These are calculated values, not measured ones: formation energies for 6 crystals that contain copper, computed with PBE using GPAW. The calculations do not produce the mean atomic mass. It is taken from the formula.

```
crystal	structure	formation energy (eV/atom)	mean atomic mass (u)
Cu2BiSb	P-6m2	0.052	114.46
CoCu2Pt	P4mm	-0.001	95.28
Cu2AsCl	P3m1	-0.107	59.37
CuBiS2	R3m	-0.112	84.16
CuS	Cmcm	-0.203	47.80
Al8Cu2PtRh	C222	-0.428	53.41
```

The formation energy ranges from −0.428 eV/atom for Al8Cu2PtRh up to 0.052 eV/atom for Cu2BiSb. There is a tendency for the mean atomic mass to be higher where the formation energy is higher. Cu2AsCl has a higher formation energy than CuBiS2 (−0.107 eV/atom vs. −0.112 eV/atom), yet the mean atomic mass of Cu2AsCl is lower: 59.37 u vs. 84.16 u.